**Work function and density of states near the Fermi level in a set of films that contain palladium**

We calculated the work function and density of states near the Fermi level of 13 films that contain palladium with PBE, using CP2K, and the results are collected in the table. The crystal structures were relaxed beforehand with PBEsol.

```
crystal          crystal structure                     film  work function (eV)  DOS within 0.2 eV of the Fermi level (states/eV per atom)
SrPdPtAs2(110)              P4/nmm                    4.4 Å                 3.7                                                      0.590
TiZn2Pd(110)                P4/mmm                    8.5 Å                 4.3                                                      0.874
PdRu2(0001)                      –  13 Å, Pd at the surface                 5.0                                                      1.034
Zr2ZnPd(110)                P4/mmm                    9.5 Å                 4.2                                                      1.230
Pd2SiGe(100)                Pmn2_1                    3.5 Å                 4.7                                                      0.457
Ca2Pd2Ge(100)                 Fdd2                    4.9 Å                 3.4                                                      0.845
PdPt5Ge3(010)                 Amm2                    5.8 Å                 5.1                                                      0.549
Pd3Ir2(001)                   Immm                   13.6 Å                 4.7                                                      1.467
TiPdSi2(100)                Pmn2_1                    7.8 Å                 4.5                                                      0.464
CoPdO2(11-20)                 R-3m                    7.0 Å                 4.4                                                      0.534
PdPtSnSb(11-20)               P3m1                    8.2 Å                 4.7                                                      0.564
Hf2Pd(110)                  I4/mmm                    9.2 Å                 3.9                                                      0.811
LaPd3(111)              Cu3Au type                    7.2 Å                 3.6                                                      0.440
```

The highest density of states near the Fermi level in the table belongs to Pd3Ir2(001), at 1.467 states/eV per atom, and the lowest to LaPd3(111), at 0.440 states/eV per atom. In this set, the density of states near the Fermi level does not follow the work function in any recognisable way.